**Density, band gap and mean nearest-neighbour distance, calculated for crystals that contain gallium**

The table lists the density, band gap and mean nearest-neighbour distance of 12 crystals that contain gallium, calculated with PBEsol in CP2K.

```
crystal,density (g/cm³),band gap (eV),mean nearest-neighbour distance (Å)
Ga4In3As5P2 (R3m),5.1,0.00,2.48
Ga4InAs5 (I-4),5.3,0.00,2.49
Ga2In3Sb5 (C2),5.5,0.00,2.73
GaIn2As2P (Imm2),5.2,0.00,2.49
GaIn5As6 (Pmm2),5.4,0.00,2.60
Li2GaPt (F-43m),8.6,0.00,2.60
AlGaSbAs (R3m),4.6,0.00,2.54
GaIn2Sb3 (P3m1),5.5,0.00,2.76
LiGa (Fd-3m),4.4,0.00,2.67
LuGa3 (Cu3Au type),9.0,0.00,2.93
Ga7Sb3As2P2 (P1),5.1,0.27,2.46
RbHf2GaO6 (P4/mmm),7.1,1.56,2.07
```

The mean nearest-neighbour distance of LuGa3 is the largest in the table, at 2.93 Å, and that of RbHf2GaO6 the smallest, at 2.07 Å. As a tendency, a larger band gap goes with a smaller mean nearest-neighbour distance.